Crystals of three elements: effective electron mass, density and minimum direct gap

The table below gives the effective electron mass, density and minimum direct gap of 15 crystals of three elements, which I calculated with r2SCAN+rVV10 in the unnamed code. Unlike the other columns, the mean atomic mass is fixed by the formula.

| crystal | structure | electron mass (mₑ) | mean atomic mass (u) | density (g/cm³) | minimum direct gap (eV) |
|---|---|---|---|---|---|
| ZnSnSe2 | P-6m2 | 0.6 | 85.5 | 4.67 | 0.77 |
| ScInTe3 | Cmc2_1 | 0.5 | 108.5 | 5.46 | 0.84 |
| GeSeS | P3m1 | 0.4 | 61.2 | 4.75 | 1.01 |
| Cu4SeO | P-43m | 0.5 | 58.2 | 5.67 | 1.39 |
| C4S3Br4 | P-1 | 1.4 | 42.2 | 3.12 | 1.58 |
| PbHCl2 | P2_1/c | 0.8 | 69.8 | 4.51 | 1.66 |
| MgZn4Te5 | I-4m2 | 0.1 | 92.4 | 5.27 | 1.96 |
| ScB2N3 | Fmm2 | 0.5 | 18.1 | 3.04 | 2.55 |
| CdPbI4 | P3m1 | 0.5 | 137.9 | 5.89 | 2.70 |
| H8C16O3 | P2_12_12_1 | 2.3 | 9.2 | 1.57 | 3.05 |
| SnPbO3 | cubic perovskite | 0.3 | 74.8 | 9.26 | 3.46 |
| SnSiO4 | P6_3mc | 0.5 | 35.1 | 2.64 | 3.74 |
| FeC5O5 | C2/c | 3.7 | 17.8 | 2.01 | 3.87 |
| Si3GeO8 | P3m1 | 0.6 | 23.7 | 2.22 | 5.42 |
| Si3CO8 | P3m1 | 0.6 | 18.7 | 2.07 | 5.70 |

FeC5O5 has the largest effective electron mass in the table, at 3.7 mₑ, and MgZn4Te5 the smallest, at 0.1 mₑ. On the whole, the effective electron mass falls as the density rises, though not for every pair.

The tendency does not hold for ZnSnSe2 and SnSiO4. Although ZnSnSe2 has the higher density, 4.67 g/cm³ compared with 2.64 g/cm³, its effective electron mass of 0.6 mₑ is larger than the 0.5 mₑ of SnSiO4. Cu4SeO and GeSeS likewise go against the tendency. Although Cu4SeO has the higher density of the two, at 5.67 g/cm³ versus 4.75 g/cm³ for GeSeS, its effective electron mass of 0.5 mₑ is larger than that of GeSeS, which is 0.4 mₑ. Mean effective electron mass: 2.0 mₑ for the 4 crystals that contain carbon, 0.5 mₑ for the rest.